The values below are volume per atom, density and band gap of 8 crystals of space group P-43m that contain oxygen, computed with PBE as implemented in VASP 6.6.1. The mean atomic mass is not a calculated result but follows from the formula.

| crystal | volume per atom (Å³) | density (g/cm³) | band gap (eV) | mean atomic mass (u) |
|---|---|---|---|---|
| Hf4SiGe3O16 | 25.07 | 3.4 | 4.5 | 50.66 |
| Zn4Te3O | 24.32 | 5.6 | 0.0 | 82.54 |
| MgCu3O4 | 11.87 | 4.9 | 0.0 | 34.87 |
| Zn4Se3O | 20.33 | 5.3 | 0.3 | 64.30 |
| Zn4TeO3 | 15.81 | 5.7 | 0.0 | 54.64 |
| Zr4H7O | 9.63 | 5.6 | 0.0 | 32.33 |
| MgCd3O4 | 15.71 | 5.6 | 0.5 | 53.19 |
| Hf4Si3GeO16 | 23.91 | 3.3 | 4.6 | 46.95 |

Crystals with a higher density mostly have a smaller band gap, though not without exception. Compare MgCd3O4 and MgCu3O4: the density is 5.6 g/cm³ for MgCd3O4 and 4.9 g/cm³ for MgCu3O4, yet the band gap of MgCd3O4, 0.5 eV, is larger than that of MgCu3O4, 0.0 eV. A mean band gap of 0.1 eV holds for the 3 crystals that contain zinc, and a mean of 1.9 eV for all others.

Densities obtained with PBE are usually slightly too low, because the volumes are slightly larger than measured.